# Calculated density, elastic constant C33 and Poisson's ratio of crystals of space group I-4m2 that contain arsenic

This memo collects calculated density, elastic constant C33 and Poisson's ratio for 12 crystals of space group I-4m2 that contain arsenic. The calculations were run with r2SCAN in the unnamed plane-wave code. Whether all of these crystals can be made is not something these calculations can tell. Some of them are known only on paper.

| crystal | density (g/cm³) | C33 (GPa) | Poisson's ratio |
|---|---|---|---|
| Ga3As2P | 4.9 | 125.0 | 0.230 |
| Al3As2P | 3.3 | 122.8 | 0.256 |
| AlGa2As3 | 4.7 | 116.8 | 0.238 |
| Ga3SbAs2 | 5.4 | 104.2 | 0.233 |
| SrTaNiAs2 | 7.7 | 103.8 | 0.346 |
| SrNiWAs2 | 7.9 | 99.2 | 0.361 |
| Ga3BiAs2 | 6.1 | 95.1 | 0.246 |
| SrTiNiAs2 | 5.6 | 93.0 | 0.314 |
| In3AsP2 | 5.0 | 92.8 | 0.285 |
| In5As2P3 | 5.1 | 91.6 | 0.285 |
| SrVNiAs2 | 5.8 | 84.7 | 0.301 |
| In2CuAsSe2 | 5.6 | 77.5 | 0.319 |

The density and the Poisson's ratio mostly move in the same direction. A crystal with a higher density usually also has a higher Poisson's ratio. One exception: Ga3SbAs2 has a higher density than Al3As2P (5.4 g/cm³ against 3.3 g/cm³), while the Poisson's ratio of Ga3SbAs2 is lower (0.233 against 0.256).

Of the crystals in the table, SrNiWAs2 has the highest Poisson's ratio, at 0.361, and Ga3As2P has the lowest, at 0.230. The mean Poisson's ratio is 0.237 for the 4 crystals that contain gallium, and 0.308 for all the others.